For this table we took 9 crystals of space group Fmmm and ran SevenNet-0 calculations in SevenNet to get their mean nearest-neighbour distance and density. We did not compute the mean atomic mass. We just read it off the chemical formula.

| crystal | mean nearest-neighbour distance (Å) | density (g/cm³) | mean atomic mass (u) |
|---|---|---|---|
| SnSiO4 | 1.7203 | 2.500 | 35.1 |
| Ga2TeS | 2.6383 | 4.659 | 74.8 |
| Zr2Mo | 2.7854 | 7.552 | 92.8 |
| FeNi | 2.4678 | 8.446 | 57.3 |
| NbW2 | 2.7277 | 15.134 | 153.5 |
| W2Mo | 2.7496 | 15.904 | 154.5 |
| W5Mo2 | 2.7280 | 16.286 | 158.7 |
| Ta2W | 2.8073 | 17.210 | 181.9 |
| Ta2W3 | 2.7573 | 17.944 | 182.7 |

The largest mean nearest-neighbour distance in the table belonged to Ta2W (2.8073 Å), and the smallest mean nearest-neighbour distance belonged to SnSiO4 (1.7203 Å). We saw mean nearest-neighbour distance follow mean atomic mass in the main, so that a higher mean atomic mass usually went with a larger mean nearest-neighbour distance. Take W5Mo2 and Zr2Mo. W5Mo2 had a higher mean atomic mass (158.7 u vs. 92.8 u) but a smaller mean nearest-neighbour distance (2.7280 Å vs. 2.7854 Å), which went against the trend.